Each row of the table below is one of 12 crystals of space group Amm2. The columns give the bulk modulus, formation energy and Young's modulus, which we calculated with PET-OMAD-S in UPET.

| crystal | bulk modulus (GPa) | formation energy (eV/atom) | Young's modulus (GPa) |
|---|---|---|---|
| Al2In2Sb3As | 50.2 | −0.13 | 61.89 |
| ZnSnAs2 | 55.9 | −0.11 | 69.09 |
| TiNbAl4 | 109.3 | −0.35 | 175.07 |
| TiVSi4 | 144.7 | −0.54 | 225.47 |
| LuMgAgB6 | 158.7 | −0.08 | 158.73 |
| Mg3B5C | 163.4 | −0.13 | 322.89 |
| V2Si3Ge | 167.3 | −0.44 | 291.87 |
| Ti2Pd3WGe3 | 175.2 | −0.51 | 163.40 |
| Pd2Pt4Ge3 | 190.9 | −0.44 | 108.79 |
| PdPt5Ge3 | 195.2 | −0.41 | 106.09 |
| Ta2Ru3MoSi3 | 246.4 | −0.61 | 291.56 |
| HfTaNb4N6 | 285.8 | −1.42 | 408.80 |

Of all the crystals, LuMgAgB6 had the highest formation energy (−0.08 eV/atom), while HfTaNb4N6 had the lowest (−1.42 eV/atom). The bulk modulus and the formation energy tended to move in opposite directions. Crystals whose bulk modulus was higher mostly had a formation energy that was lower. The trend breaks for PdPt5Ge3 and TiVSi4. Although the bulk modulus of PdPt5Ge3 is higher (195.2 GPa, compared with 144.7 GPa for TiVSi4), the formation energy of PdPt5Ge3 is higher (−0.41 eV/atom, compared with −0.54 eV/atom).